Crystals of space group Imm2 that contain nitrogen compared by mean nearest-neighbour distances

Using the unnamed code, the mean nearest-neighbour distances of 15 crystals of space group Imm2 that contain nitrogen were calculated with r2SCAN. The results are set out in the table below. The mean atomic mass is not a result of the calculations. It follows directly from the chemical formula.

\begin{tabular}{lrr}
\hline
crystal & mean nearest-neighbour distance (Å) & mean atomic mass (u) \\
\hline
TaWN2 & 2.2033 & 98.20 \\
Hf2Ti2NbC3N2 & 2.2063 & 60.97 \\
Hf3Pb3N8 & 2.1628 & 90.65 \\
ZrV2CN2 & 2.0640 & 38.86 \\
AlIn6BP6N2 & 2.1650 & 58.79 \\
NbVN2 & 2.1293 & 42.97 \\
Ti3WCN & 2.0445 & 58.91 \\
Ti3MoCN & 2.0463 & 44.26 \\
ZrHfNbN3 & 2.2258 & 67.44 \\
Ti2RuMoN2 & 2.0745 & 53.46 \\
ZrTiVN3 & 2.1055 & 38.68 \\
Al2GaAsN2 & 2.0003 & 37.77 \\
Al2Ga3N5 & 1.9094 & 33.32 \\
HfTi2CN2 & 2.1465 & 52.37 \\
Y2Sc2Ga2InN7 & 2.2061 & 44.29 \\
\hline
\end{tabular}

Crystals with a larger mean nearest-neighbour distance mostly have a higher mean atomic mass as well. The tendency has exceptions. One is NbVN2, which has a larger mean nearest-neighbour distance than Ti3WCN (2.1293 Å against 2.0445 Å) but a mean atomic mass of 42.97 u, lower than the 58.91 u of Ti3WCN.

The comparison of ZrTiVN3 with Ti3MoCN provides a further case. For ZrTiVN3 the mean nearest-neighbour distance is 2.1055 Å, which is larger than the 2.0463 Å found for Ti3MoCN, and yet the mean atomic mass of ZrTiVN3, at 38.68 u, is lower than that of Ti3MoCN, at 44.26 u. Hf3Pb3N8 and AlIn6BP6N2 have nearly the same mean nearest-neighbour distance (2.1628 Å and 2.1650 Å), but clearly different mean atomic mass (90.65 u and 58.79 u).